Below are isotopically pure lattice thermal conductivity at 300 K, density and lattice parameter a of 11 crystals of space group I-4m2. All values were calculated in UPET with PET-OMat-S+D3(BJ).

```json
[
  {"crystal": "Al2GaN3", "lattice thermal conductivity at 300 K, single isotopes (W/(m K))": 126.1, "density (g/cm³)": 4.25, "a (Å)": 3.127},
  {"crystal": "Al2InN3", "lattice thermal conductivity at 300 K, single isotopes (W/(m K))": 90.2, "density (g/cm³)": 4.86, "a (Å)": 3.233},
  {"crystal": "Al2GaAsP2", "lattice thermal conductivity at 300 K, single isotopes (W/(m K))": 42.7, "density (g/cm³)": 3.43, "a (Å)": 3.905},
  {"crystal": "Ga3As2P", "lattice thermal conductivity at 300 K, single isotopes (W/(m K))": 28.3, "density (g/cm³)": 4.91, "a (Å)": 3.961},
  {"crystal": "Al2InAsP2", "lattice thermal conductivity at 300 K, single isotopes (W/(m K))": 27.7, "density (g/cm³)": 3.72, "a (Å)": 4.004},
  {"crystal": "Al2BAsP2", "lattice thermal conductivity at 300 K, single isotopes (W/(m K))": 27.0, "density (g/cm³)": 3.13, "a (Å)": 3.632},
  {"crystal": "Al3SbP2", "lattice thermal conductivity at 300 K, single isotopes (W/(m K))": 25.2, "density (g/cm³)": 3.20, "a (Å)": 4.010},
  {"crystal": "Al2InAs3", "lattice thermal conductivity at 300 K, single isotopes (W/(m K))": 19.9, "density (g/cm³)": 4.44, "a (Å)": 4.107},
  {"crystal": "Ga3SbAs2", "lattice thermal conductivity at 300 K, single isotopes (W/(m K))": 18.3, "density (g/cm³)": 5.35, "a (Å)": 4.129},
  {"crystal": "NbAlO4", "lattice thermal conductivity at 300 K, single isotopes (W/(m K))": 12.0, "density (g/cm³)": 4.35, "a (Å)": 3.823},
  {"crystal": "Mg3TeSe2", "lattice thermal conductivity at 300 K, single isotopes (W/(m K))": 7.2, "density (g/cm³)": 3.53, "a (Å)": 4.312}
]
```

Crystals with a larger lattice parameter a mostly have a lower isotopically pure lattice thermal conductivity at 300 K. The trend does not hold for Al2InAsP2 and NbAlO4. Al2InAsP2 has the larger lattice parameter a, 4.004 Å against 3.823 Å, but its isotopically pure lattice thermal conductivity at 300 K is higher, 27.7 W/(m K) against 12.0 W/(m K). Al2GaN3 has the highest isotopically pure lattice thermal conductivity at 300 K (126.1 W/(m K)), Mg3TeSe2 the lowest isotopically pure lattice thermal conductivity at 300 K (7.2 W/(m K)).